### Band gap and ionisation energy in films with (11-20) faces

Calculations with r2SCAN in VASP 6.6.1 gave the band gap and ionisation energy of 12 films with (11-20) faces. The table shows the results. The geometries come from an earlier relaxation with PBEsol.

```json
[
  {"crystal": "Bi4Te3(11-20)", "crystal structure": "R-3m", "film": "9.0 Å", "band gap (eV)": 0.17, "ionisation energy (eV)": 4.203},
  {"crystal": "MnTe(11-20)", "crystal structure": "wurtzite", "film": "6.6 Å", "band gap (eV)": 0.70, "ionisation energy (eV)": 4.893},
  {"crystal": "SrCuSb(11-20)", "crystal structure": "P6_3/mmc", "film": "8.9 Å", "band gap (eV)": 1.06, "ionisation energy (eV)": 3.749},
  {"crystal": "Ge2Sn(11-20)", "crystal structure": "P-3m1", "film": "8.4 Å, H-capped", "band gap (eV)": 1.06, "ionisation energy (eV)": 4.639},
  {"crystal": "SrZn2SbAs(11-20)", "crystal structure": "P3m1", "film": "8.7 Å", "band gap (eV)": 1.08, "ionisation energy (eV)": 3.989},
  {"crystal": "Pb5Se2S3(11-20)", "crystal structure": "R-3m", "film": "8.5 Å", "band gap (eV)": 1.47, "ionisation energy (eV)": 4.786},
  {"crystal": "SiGe2(11-20)", "crystal structure": "P3m1", "film": "7.9 Å, H-capped", "band gap (eV)": 1.48, "ionisation energy (eV)": 4.682},
  {"crystal": "Ga3AsP2(11-20)", "crystal structure": "P3m1", "film": "3.9 Å", "band gap (eV)": 2.00, "ionisation energy (eV)": 5.664},
  {"crystal": "AlInAsP(11-20)", "crystal structure": "R3m", "film": "4.1 Å", "band gap (eV)": 2.17, "ionisation energy (eV)": 5.779},
  {"crystal": "NiP2O6(11-20)", "crystal structure": "P-31m", "film": "9.0 Å", "band gap (eV)": 2.38, "ionisation energy (eV)": 7.795},
  {"crystal": "La2MgHfSeO5(11-20)", "crystal structure": "–", "film": "11 Å, Se at the surface", "band gap (eV)": 3.11, "ionisation energy (eV)": 7.135},
  {"crystal": "SrCa4S5(11-20)", "crystal structure": "R-3m", "film": "4.0 Å", "band gap (eV)": 3.34, "ionisation energy (eV)": 5.052}
]
```

NiP2O6(11-20) has the highest ionisation energy in the table, 7.795 eV. SrCuSb(11-20) has the lowest, 3.749 eV. In most cases, a higher ionisation energy comes with a larger band gap.

An exception is MnTe(11-20). Its ionisation energy of 4.893 eV is higher than the 3.989 eV of SrZn2SbAs(11-20). Its band gap of 0.70 eV is smaller than the 1.08 eV of SrZn2SbAs(11-20). We can split the table in two. The 3 crystals that contain phosphorus average 6.413 eV in ionisation energy. The others average 4.792 eV.